Calculated mean nearest-neighbour distance and density of states near the Fermi level of crystals that contain tungsten

In the table, calculated values of the mean nearest-neighbour distance and density of states near the Fermi level are given for 8 crystals that contain tungsten. The calculations were performed with the unnamed code at the HSE06 level.

| crystal | structure | mean nearest-neighbour distance (Å) | DOS within 0.2 eV of the Fermi level (states/eV per atom) |
|---|---|---|---|
| Pt2W | I4/mmm | 2.729 | 0.217 |
| Al5W | R32 | 2.710 | 0.222 |
| TiWSiC3 | P3m1 | 1.945 | 0.285 |
| TiAl2W5 | P-4m2 | 2.545 | 0.319 |
| Cu8W | I4/mmm | 2.510 | 0.352 |
| Ta4W5 | P-3m1 | 2.722 | 0.589 |
| RuW | Pmma | 2.659 | 0.776 |
| Ru3W | P6_3/mmc | 2.666 | 0.836 |

The density of states near the Fermi level and the mean nearest-neighbour distance appear to be unrelated within this set. The highest density of states near the Fermi level in the table is found for Ru3W (0.836 states/eV per atom), and the lowest for Pt2W (0.217 states/eV per atom).